Below are calculated values for 8 crystals of space group Cmcm that contain oxygen. The table gives the maximum atomic spin moment, volume per atom and formation energy, computed with PBE+U in VASP 6.6.1. Unlike the other columns, the mean atomic mass was not calculated. It is taken from the formula.

| crystal | max. spin moment of an atom (μB) | volume per atom (Å³) | formation energy (eV/atom) | mean atomic mass (u) |
|---|---|---|---|---|
| KCr3Si2O9 | 2.90 | 12.8 | -2.71 | 26 |
| VZnFeO4 | 3.75 | 12.0 | -1.94 | 34 |
| MnNiCuO4 | 3.15 | 11.0 | -1.18 | 34 |
| Ca2Mn2CdO7 | 3.16 | 11.6 | -2.27 | 35 |
| VMn2BiO6 | 4.58 | 15.0 | -2.12 | 47 |
| CoWO3F2 | 2.78 | 13.3 | -2.23 | 47 |
| NiSn2O5 | 1.80 | 13.4 | -1.83 | 47 |
| La3CoPbO8 | 3.00 | 15.8 | -2.78 | 62 |

The volume per atom is largest for La3CoPbO8 (15.8 Å³) and smallest for MnNiCuO4 (11.0 Å³). As a tendency, the volume per atom is larger in crystals whose mean atomic mass is higher. Ca2Mn2CdO7 and KCr3Si2O9 go against this. Ca2Mn2CdO7 has a higher mean atomic mass (35 u against 26 u), yet its volume per atom is smaller (11.6 Å³ against 12.8 Å³).